**Computed density and mean nearest-neighbour distance for a set of crystals of space group P3m1**

Calculations with MACE-MPA-0+D3(BJ) in MACE give the density and mean nearest-neighbour distance of the 16 crystals of space group P3m1 listed below. No calculation enters the mean atomic mass, which is fixed by the formula of each crystal.

```
crystal     mean atomic mass (u)  density (g/cm³)  mean nearest-neighbour distance (Å)
Cd2AsBr                    94.91             5.05                                2.651
Al5InAs6                   58.27             4.08                                2.470
BeCdTeSe                   82.00             5.48                                2.459
BiSbTe3                   142.71             7.25                                3.069
MgZn3S4                    43.59             3.58                                2.342
HgCdSe2                   117.74             6.67                                2.666
CdHg2Te3                  149.40             7.04                                2.834
MgZn4Cd3O8                 46.94             5.71                                2.012
ZrHfVS6                    57.00             4.72                                2.487
Si2PbC3                    49.90             6.45                                1.952
MgZn2O3                    33.84             4.66                                1.982
In8Se7S                    93.96             5.23                                2.645
Hf2Se3S                   104.33             7.42                                2.620
TiSnS4                     49.14             3.96                                2.499
ZrSnSeS3                   64.18             4.63                                2.592
Zn6Te2SeS3                 68.55             4.98                                2.396
```

Of all entries, BiSbTe3 shows the largest mean nearest-neighbour distance and Si2PbC3 the smallest mean nearest-neighbour distance. In general, the mean nearest-neighbour distance is larger where the mean atomic mass is higher, though not in every case. The tendency does not hold for Zn6Te2SeS3 and TiSnS4. The mean atomic mass of Zn6Te2SeS3 is higher (68.55 u against 49.14 u), but its mean nearest-neighbour distance is smaller (2.396 Å against 2.499 Å). With almost equal mean atomic masses (49.90 u and 49.14 u), Si2PbC3 and TiSnS4 still differ clearly in mean nearest-neighbour distance, at 1.952 Å and 2.499 Å.